Table of minimum direct gap and volume per atom for crystals of space group Cmmm

Below are minimum direct gap and volume per atom for 10 crystals of space group Cmmm. They come from calculations with PW91, carried out in SIESTA 5.4.2. The mean atomic mass column comes from the formulas, not from the calculations.

| crystal | minimum direct gap (eV) | mean atomic mass (u) | volume per atom (Å³) |
|---|---|---|---|
| Ta2O5 | 2.7 | 63.13 | 14.04 |
| ZrHfO4 | 3.5 | 55.62 | 12.91 |
| Ba2SrTi3O9 | 1.9 | 43.32 | 12.75 |
| Nb3O7F | 2.2 | 37.25 | 12.37 |
| Ta3O7F | 2.8 | 61.26 | 12.33 |
| ZrTiO4 | 2.2 | 33.85 | 11.84 |
| VInO4 | 0.5 | 38.29 | 11.74 |
| SiSn3O8 | 0.4 | 42.68 | 11.62 |
| VGaO4 | 0.4 | 30.78 | 10.28 |
| VAlO4 | 0.2 | 23.65 | 9.56 |

Of all entries, Ta2O5 shows the largest volume per atom (14.04 Å³) and VAlO4 the smallest (9.56 Å³). There is a tendency for minimum direct gap and volume per atom to go up together, with some exceptions. Ta3O7F and Ba2SrTi3O9 go against this tendency. Ta3O7F has the larger minimum direct gap (2.8 eV against 1.9 eV), yet its volume per atom is smaller (12.33 Å³ against 12.75 Å³).